Computed distance to the site's neighbours and substitution energy for tin-doped crystals

Here I report calculated distance to the site's neighbours and substitution energy for 11 tin-doped crystals. All values come from PBEsol calculations carried out in the unnamed code.

| crystal | crystal structure | defect | mean distance to neighbours (Å) | substitution energy (eV) |
|---|---|---|---|---|
| Nb4Al3 | P6/mmm | Sn-doped, cell of 28 atoms | 2.86 | 0.9 |
| ZnSiSb2 | R3m | Sn-doped, cell of 52 atoms | 2.86 | -0.5 |
| FeGe2 | I4/mcm | Sn-doped, cell of 24 atoms | 2.91 | 0.5 |
| CdS | wurtzite | Sn-doped, cell of 48 atoms | 2.73 | 1.2 |
| Ca3Ga8 | Immm | Sn-doped, cell of 33 atoms | 2.59 | 0.1 |
| V5S4 | I4/m | Sn-doped, cell of 27 atoms | 2.63 | 5.0 |
| La2BiO2 | I4/mmm | Sn-doped, cell of 25 atoms | 3.89 | 0.6 |
| InTe | – | Sn-doped, sheet, cell of 36 atoms | 2.91 | 1.0 |
| GaInP2 | P-4m2 | Sn-doped, cell of 32 atoms | 2.54 | 1.5 |
| InB2N3 | P3m1 | Sn-doped, cell of 48 atoms | 2.06 | 0.4 |
| PbO2 | Pa-3 | Sn-doped, cell of 48 atoms | 2.10 | -2.3 |

Sn-doped V5S4 shows the highest substitution energy in the table, 5.0 eV, while Sn-doped PbO2 shows the lowest, -2.3 eV. The substitution energy does not follow the distance to the site's neighbours in any clear way here. Although the distance to the site's neighbours of Sn-doped Ca3Ga8 (2.59 Å) is close to that of Sn-doped V5S4 (2.63 Å), their substitution energies differ markedly, at 0.1 eV and 5.0 eV.

All defects are neutral, and their energies refer to atoms exchanged with the pure elements.